We used VASP with revTPSS to calculate the net spin moment per atom, degree of spin polarisation near the Fermi level and density of states near the Fermi level of 11 crystals that contain oxygen, and the table summarizes what came out. Before the calculations, the structures were relaxed with a different method, PBEsol. The mean atomic mass needs no calculation, as it follows from the formula alone.

```
crystal    structure  net moment per atom (μB)  degree of spin polarisation (%)  mean atomic mass (u)  DOS within 0.2 eV of the Fermi level (states/eV per atom)
VPb2BiO6      P4/mmm                       0.1                            30.05                  77.0                                                      0.071
SrCaVO4         I4mm                       0.1                            83.92                  34.7                                                      0.300
BaCaVO4         I4mm                       0.1                            85.57                  41.8                                                      0.357
BaSrRu2O6       Imm2                       0.4                            51.58                  52.3                                                      0.322
BiFeO3           R3c                       0.7                            55.93                  62.6                                                      0.550
Fe2O3           R-3c                       0.4                            99.98                  31.9                                                      0.542
La2NiSnO6     P4/mmm                       0.2                            49.83                  55.1                                                      0.097
Y2NiSnO6      P4/mmm                       0.2                             9.61                  45.1                                                      0.122
NbFePb2O6     P4/mmm                       0.4                            39.62                  65.9                                                      0.298
Ba2NbFeO6     P4/mmm                       0.4                            42.79                  51.9                                                      0.232
MnGa2PbO6      P-6m2                       0.4                            23.10                  49.8                                                      0.120
```

On the whole, crystals with a higher density of states near the Fermi level also tend to have a higher degree of spin polarisation near the Fermi level, although the trend is not without exceptions. BiFeO3 and BaCaVO4 go against this tendency: with a density of states near the Fermi level of 0.550 states/eV per atom, BiFeO3 exceeds BaCaVO4 (0.357 states/eV per atom) in this respect, yet its degree of spin polarisation near the Fermi level, 55.93 %, is lower than that of BaCaVO4, 85.57 %. Averaged over the 4 crystals that contain iron, the density of states near the Fermi level is 0.406 states/eV per atom, whereas the remaining crystals average 0.198 states/eV per atom.